## Results for crystals that contain oxygen, density and volume per atom

Below, the density and volume per atom of 11 crystals that contain oxygen are shown. These values were obtained from CHGNet 0.3.0 calculations in the chgnet package. No calculation gives the mean atomic mass. It is read from the formula. Whether each of these crystals can actually be made is not shown by such calculations. Some are known only on paper.

```
crystal,mean atomic mass (u),density (g/cm³),volume per atom (Å³)
SrCd2O3 (Cmmm),60.07,5.929,16.8
Sr2HfSnO6 (P4/mmm),56.84,6.703,14.1
Cu3AgO2 (Cmce),55.08,6.346,14.4
Ta3VO10 (P1),53.84,7.400,12.1
HfVO4 (I-4m2),48.90,6.289,12.9
SrVInO4 (I4mm),45.34,5.564,13.5
HfSiGeO6 (P2),41.69,3.782,18.3
Mg3CdO4 (Pm),31.17,3.846,13.5
Sc2O3 (C2/m),27.58,3.708,12.4
LiMnO2 (Pmmn),23.47,4.014,9.7
TiBO3 (R-3c),21.33,3.693,9.6
```

At the top of the range in density stands Ta3VO10, with 7.400 g/cm³. At the bottom stands TiBO3, with 3.693 g/cm³. When the crystals are compared, a higher density is usually matched by a higher mean atomic mass. Against this tendency, the mean atomic mass of Ta3VO10 (53.84 u) is lower than that of SrCd2O3 (60.07 u), although Ta3VO10 has a higher density (7.400 g/cm³ against 5.929 g/cm³). Why is SrCd2O3 less dense than Ta3VO10 despite heavier atoms? The volume per atom is 16.8 Å³ for SrCd2O3 and 12.1 Å³ for Ta3VO10. Density equals the mean atomic mass divided by this volume, so the larger volume of SrCd2O3 explains the result.